Computed maximum atomic spin moment and maximum gap near the Fermi level for point defects in crystals that contain fluorine

We calculate the maximum atomic spin moment and maximum gap near the Fermi level of 9 point defects in crystals that contain fluorine with LDA, using SIESTA, and collect the values in the table below. A relaxation with PBEsol precedes these calculations and supplies the crystal structures.

| crystal | crystal structure | defect | max. spin moment of an atom (μB) | max. gap near the Fermi level (eV) |
|---|---|---|---|---|
| MnNiF4 | Cmmm | Bi-doped, cell of 24 atoms | 4.54 | 0.434 |
| MgF2 | P4_2/mnm | S-doped, −1% biaxial strain in the (001) plane, cell of 24 atoms | 0.76 | 3.648 |
| NaPF6 | R-3 | Na vacancy, cell of 31 atoms | 0.09 | 7.196 |
| CdPtF6 | R-3 | F vacancy, cell of 31 atoms | 0.68 | 0.707 |
| CaZnF4 | Cmmm | Ag-doped, cell of 24 atoms | 0.53 | 3.261 |
| BaSrLi2F6 | P4/mmm | 12.5% Cd | 0.35 | 4.669 |
| Rb2KAlF6 | Fm-3m | Hg-doped, cell of 40 atoms | 0.48 | 3.441 |
| PbF2 | R-3m | Se-doped, −3% biaxial strain in the (111) plane, cell of 24 atoms | 0.50 | 2.857 |
| LiF | rock salt | F vacancy, cell of 53 atoms | 0.11 | 6.087 |

In general, the maximum atomic spin moment falls as the maximum gap near the Fermi level rises, although not in every case. Counter to this tendency, the maximum atomic spin moment of S-doped MgF2 (0.76 μB) is larger than that of Se-doped PbF2 (0.50 μB), even though the maximum gap near the Fermi level of S-doped MgF2 is larger (3.648 eV vs 2.857 eV). Of all entries, the Na vacancy in NaPF6 reaches the largest maximum gap near the Fermi level (7.196 eV), while Bi-doped MnNiF4 shows the smallest (0.434 eV).